### Table of minimum direct gaps, crystals that contain oxygen

Calculated values of minimum direct gaps follow for 9 crystals that contain oxygen. Method: revPBE. Program: GPAW. The input structures had already been relaxed using PBEsol. Note on the mass column: it is taken from the formula and was not calculated.

```
crystal	structure	minimum direct gap (eV)	mean atomic mass (u)
HfPbO3	cubic perovskite	2.49	86.7
PbZrO3	cubic perovskite	2.47	69.3
La3YO6	P3m1	4.06	60.2
Hf3SiO8	P2/m	3.10	57.6
LaYO3	P3m1	4.53	55.2
HfSiO4	P2_1/c	3.24	45.1
HfTi2O6	I4/mmm	1.37	41.1
ZrZnO3	R3c	3.88	40.9
MgZn2O3	P3m1	1.23	33.8
```

In this table the mean atomic mass and the minimum direct gap show no clear relation.